Debye temperature and shear modulus for crystals of space group Imm2 that contain sulfur

We calculated Debye temperature and shear modulus for 8 crystals of space group Imm2 that contain sulfur. The method was PET-MAD-S 1.6. The program was UPET. The results are listed below.

```
crystal      elastic Debye temperature (K)  shear modulus (GPa)
Cd2HgSeS2                           175.07                   14
ZnHg2S3                             196.56                   19
Zn2CdHg2S5                          218.53                   20
Zn3Hg2SeS4                          225.76                   21
In4Cu4Se5S3                         239.11                   22
Zn5SeS4                             336.83                   33
MgBe4Se4S                           429.66                   44
Zr2SeS                              439.45                   81
```

The Debye temperature ranges from 175.07 K for Cd2HgSeS2 to 439.45 K for Zr2SeS. Sorted by Debye temperature, the crystals stand in exactly the same order as sorted by shear modulus. The mean Debye temperature is 203.98 K for the 4 crystals that contain mercury. For the remaining crystals it is 361.26 K.